Table of band gaps for a set of crystals of three elements

Using Quantum ESPRESSO 7.5 with HSE06, we computed the band gaps for a set of 10 crystals of three elements, listed in the table that follows. All calculations start from structures relaxed earlier with PBEsol. The mean atomic mass in the table is not a calculated result but follows directly from each formula.

| crystal | band gap (eV) | mean atomic mass (u) |
|---|---|---|
| K2HF (P4/mmm) | 5.219 | 25 |
| NaHS (Pmc2_1) | 4.230 | 19 |
| Ca2RuH6 (Fm-3m) | 3.859 | 21 |
| Ba2RuH6 (Fm-3m) | 3.150 | 42 |
| Li2PtH4 (I4/mmm) | 2.836 | 30 |
| Sr2PH (P3m1) | 2.199 | 52 |
| AlBP2 (R3m) | 1.159 | 25 |
| SrCaH4 (P4/mmm) | 1.083 | 22 |
| KAlSi (half-Heusler) | 0.703 | 31 |
| LiAlSi (half-Heusler) | 0.510 | 21 |

Across this set, knowing the band gap of a crystal says little about its mean atomic mass. Splitting the table helps here: crystals that contain hydrogen (7 of them) average 3.225 eV in band gap, the remaining ones 0.791 eV.